Mean nearest-neighbour distance and density across a set of crystals of three elements

The table lists 15 crystals of three elements together with their mean nearest-neighbour distance and density, as calculated with PBE in SIESTA 5.4.2. The mean atomic mass needs no calculation, since the formula fixes it.

```
crystal   structure  mean atomic mass (u)  mean nearest-neighbour distance (Å)  density (g/cm³)
ScBN2           R3m                  20.9                               1.7155              3.4
Na3VO4        I-42m                  23.0                               1.9615              2.5
TiVO4        Pmc2_1                  27.1                               1.8220              2.8
Zr2NbO6        Immm                  41.3                               2.1907              6.2
YGa2N3           Cm                  45.1                               2.0216              5.3
LiInO        P4_222                  45.9                               1.9878              4.3
CoAgO2     P6_3/mmc                  49.7                               1.9834              7.3
HfMo5N6       P-6m2                  61.9                               2.1736              9.8
Nb2Hg2O7      Fd-3m                  63.5                               2.0683              7.9
Al5CuW2      P4/mmm                  70.8                               2.6800              7.9
InCo2Ge     Heusler                  76.3                               2.6286              9.1
Ru4SiGe3         R3                  81.3                               2.4525              9.3
WMoC          I-4m2                  97.3                               2.0906             12.9
CoAgSn2      Pmn2_1                 101.1                               2.6660              8.3
SrPtSb        P-6m2                 134.8                               2.9345              8.2
```

Where the mean atomic mass is higher, the mean nearest-neighbour distance is usually larger too. A case that breaks the pattern is CoAgO2 next to Zr2NbO6. Its mean atomic mass is higher, 49.7 u compared with 41.3 u, and still its mean nearest-neighbour distance is smaller, 1.9834 Å compared with 2.1907 Å. The mean nearest-neighbour distance ranges from 1.7155 Å for ScBN2 up to 2.9345 Å for SrPtSb. Keep in mind that PBE typically overestimates volumes slightly, and the densities are slightly too low as a result.